A table of calculated electron affinity, minimum direct gap and ionisation energy for films that contain arsenic

Calculations with LDA in SIESTA gave the electron affinity, minimum direct gap and ionisation energy for 9 films that contain arsenic, which are tabulated below. The geometries were taken from an earlier relaxation with PBE.

| crystal | crystal structure | film | electron affinity (eV) | minimum direct gap (eV) | ionisation energy (eV) |
|---|---|---|---|---|---|
| InAs(11-20) | wurtzite | 4.4 Å | 3.68 | 1.8 | 5.5 |
| GaIn2As3(11-20) | P3m1 | 4.3 Å | 3.81 | 1.8 | 5.4 |
| Al2Ga3As5(100) | Imm2 | 8.1 Å | 4.10 | 1.1 | 5.2 |
| GaAlAs2(100) | P-4m2 | 14.3 Å | 4.35 | 1.1 | 5.2 |
| AlGaInAs3(010) | Imm2 | 6.2 Å | 4.86 | 0.8 | 5.2 |
| GaInSbAs(11-20) | R3m | 6.6 Å | 4.70 | 0.4 | 4.9 |
| CdAs(001) | Pbca | 12.3 Å | 4.31 | 0.5 | 4.7 |
| YZnAsO(100) | P4/nmm | 7.9 Å | 2.55 | 1.2 | 3.7 |
| K4BeAsP(11-20) | R3m | 14.2 Å | 2.09 | 0.4 | 2.4 |

Crystals with a larger minimum direct gap mostly showed a higher ionisation energy as well. One deviation concerned YZnAsO(100) and AlGaInAs3(010). Although YZnAsO(100) had the larger minimum direct gap, with 1.2 eV against 0.8 eV, its ionisation energy (3.7 eV) was lower than that of AlGaInAs3(010) (5.2 eV).